The table lists defect formation energy and gap between filled and empty levels for 12 selenium vacancies in crystals that contain sulfur, all calculated with PBEsol in VASP 6.6.1.

```
crystal     crystal structure                                                                   defect  defect formation energy (eV)  gap between filled and empty levels (eV)
PdSeS                  P2_1/c                                             Se vacancy, cell of 23 atoms                         1.664                                      0.00
Pb4SeS3                  R-3m                                             Se vacancy, cell of 31 atoms                         2.184                                      0.00
Ge6TeSe2S3               P3m1                               Se vacancy (site 1 of 2), cell of 35 atoms                         2.441                                      0.00
GeSeS                       –                                      Se vacancy, sheet, cell of 35 atoms                         0.033                                      0.00
Sb4Se5S                     –                        Se vacancy (site 2 of 3), sheet, cell of 19 atoms                         1.311                                      0.26
Sn4Se3S5                   Cm                               Se vacancy (site 2 of 3), cell of 23 atoms                         1.221                                      0.38
Sn3Se5S                     –                        Se vacancy (site 1 of 5), sheet, cell of 26 atoms                         1.250                                      0.42
Mg4TeSeS2                Cmmm                                             Se vacancy, cell of 31 atoms                         3.669                                      0.66
Mg2SeS                   C2/m  Se vacancy, −2.4% biaxial strain in the (11-20) plane, cell of 71 atoms                         3.597                                      0.95
Cd2SeS                   P3m1                               Se vacancy (site 2 of 2), cell of 31 atoms                         2.706                                      1.02
Zn2SeS                   P3m1                               Se vacancy (site 2 of 3), cell of 35 atoms                         3.307                                      1.37
Mg6TeSe3S2               P3m1                               Se vacancy (site 3 of 3), cell of 47 atoms                         3.956                                      1.38
```

The defect formation energy and the gap between filled and empty levels tend to rise together: a crystal whose defect formation energy is higher usually has a larger gap between filled and empty levels. The Se vacancy in Ge6TeSe2S3 runs against this: its defect formation energy is higher than that of the Se vacancy in Sn3Se5S (2.441 eV against 1.250 eV), yet its gap between filled and empty levels, 0.00 eV, is smaller than the 0.42 eV of the Se vacancy in Sn3Se5S. The same kind of exception occurs for the Se vacancy in Pb4SeS3 against the Se vacancy in Sn4Se3S5. With 2.184 eV, the Se vacancy in Pb4SeS3 has the higher defect formation energy of the two (1.221 eV for the Se vacancy in Sn4Se3S5), while its gap between filled and empty levels of 0.00 eV is smaller than the 0.38 eV of the Se vacancy in Sn4Se3S5. Here every defect is neutral, and atoms are taken from or added to the pure elements.